# Computed density and mean nearest-neighbour distance of crystals of two elements

Calculations with PET-OMat-S in UPET supplied the density and mean nearest-neighbour distance shown here for 16 crystals of two elements. Mean atomic mass is not a calculated result but follows from the chemical formula.

```
crystal,structure,density (g/cm³),mean nearest-neighbour distance (Å),mean atomic mass (u)
TiBe,CsCl type,3.747,2.539,28.4
Al8Co3,C2/m,4.406,2.585,35.7
Zr3Al,Cu3Au type,5.930,3.099,75.2
TiO2,P2_1/c,4.432,1.914,26.6
InBi,R-3m,8.828,3.495,161.9
AlN,P4_2/mnm,3.073,1.877,20.5
MnRu3,P4/mmm,11.228,2.620,89.5
CoMo,WC type,9.758,2.605,77.4
Na3As,Fm-3m,2.577,3.111,36.0
Ca3P2,P-3m1,2.267,2.880,36.4
ZrS2,Fd-3m,3.593,2.575,51.8
Ti2Ni,antifluorite,5.137,2.531,51.5
VC,WC type,5.685,2.104,31.5
AlSb,I-4m2,5.244,2.885,74.4
TiIn,WC type,6.702,3.014,81.3
Si3P4,P6_3,2.278,2.249,29.7
```

Across the table, mean atomic mass mostly increases along with density, so a higher density tends to mean a higher mean atomic mass. TiO2 and Ca3P2 run against this tendency: TiO2 has the higher density of the two (4.432 g/cm³ against 2.267 g/cm³), yet its mean atomic mass is lower (26.6 u against 36.4 u).

The lower density of Ca3P2 comes from the room its atoms take up, 26.7 Å³ per atom against 10.0 Å³ for TiO2. Density is mean atomic mass over volume per atom, and the larger volume outweighs the heavier atoms of Ca3P2. VC is another exception: its density is higher than that of ZrS2 (5.685 g/cm³ vs. 3.593 g/cm³), yet its mean atomic mass is lower (31.5 u vs. 51.8 u). For ZrS2, the heavier atoms do not make it the denser crystal. Each atom occupies 23.9 Å³, compared with 9.2 Å³ for VC, and density is mean atomic mass divided by volume per atom. That settles which of the two is less dense.